For 7 crystals of space group P6/mmm, I calculated the densities with revPBE+D4, using VASP. The values are collected below. Note that the mean atomic mass column comes from the chemical formula, not from the calculations.

```
crystal  density (g/cm³)  mean atomic mass (u)
HfB2                11.5                    67
TlBi2               11.1                   207
ZrB2                 6.3                    38
La2O3                4.8                    65
TiB2                 4.7                    23
Si                   3.3                    28
MgB2                 2.8                    15
```

The highest density in the table belongs to HfB2 (11.5 g/cm³), and the lowest to MgB2 (2.8 g/cm³). The density and the mean atomic mass broadly rise together. Crystals with a higher density mostly also have a higher mean atomic mass. Compare HfB2 with TlBi2. The density is 11.5 g/cm³ for HfB2 and 11.1 g/cm³ for TlBi2, so it is higher for HfB2, yet the mean atomic mass of HfB2, 67 u, is lower than the 207 u of TlBi2. The density of TlBi2 is lower than that of HfB2 despite its heavier atoms, because those atoms take up more room: a volume per atom of 30.99 Å³ against 9.62 Å³. Density is the mean atomic mass divided by the volume per atom, and here the difference in volume outweighs the difference in mass.